# Densities across crystals that contain selenium

Calculations with PBEsol in VASP supplied the densities shown for the 15 crystals that contain selenium in this table. Unlike the other columns, the mean atomic mass comes from the formula alone and not from the calculations.

| crystal | structure | density (g/cm³) | mean atomic mass (u) |
|---|---|---|---|
| Pb7Te3Se3S | Cm | 8.3 | 150 |
| Na3PSe2S2 | Fmm2 | 3.0 | 40 |
| KLaSe2 | R-3m | 4.4 | 84 |
| Cd8Te4Se3S | P3m1 | 5.7 | 105 |
| Ga2Cu2SeS3 | Pc | 4.8 | 55 |
| Li2Se | Pn-3m | 1.9 | 31 |
| Sn3Se2S | Cmcm | 5.9 | 91 |
| Ag4TeSe2S3 | C2/m | 7.0 | 81 |
| Cd2SeS | P6_3mc | 5.3 | 84 |
| Ge5Te3Se2 | R-3m | 6.3 | 90 |
| Na2AgAuTeSe | Pmm2 | 6.7 | 93 |
| Al2GaInTe2Se2 | C2 | 5.2 | 81 |
| Cd4HgSe2S3 | R3m | 5.7 | 90 |
| Pb10Te3Se3S4 | Amm2 | 8.1 | 141 |
| Mg3ZnSe4 | Pm-3m | 4.8 | 57 |

As a rule, though with exceptions, a crystal whose mean atomic mass is higher also has a higher density. Not every pair follows it, however. For Cd8Te4Se3S the mean atomic mass is 105 u and for Ag4TeSe2S3 it is 81 u, so Cd8Te4Se3S has the higher mean atomic mass, but its density of 5.7 g/cm³ is lower than the 7.0 g/cm³ found for Ag4TeSe2S3. The lower density of Cd8Te4Se3S comes entirely from the space its atoms occupy. At 30.7 Å³ per atom, compared with 19.4 Å³ for Ag4TeSe2S3, the larger volume more than offsets the heavier atoms. Taking only the 7 crystals that contain tellurium, the density averages 6.8 g/cm³, whereas the others average 4.5 g/cm³.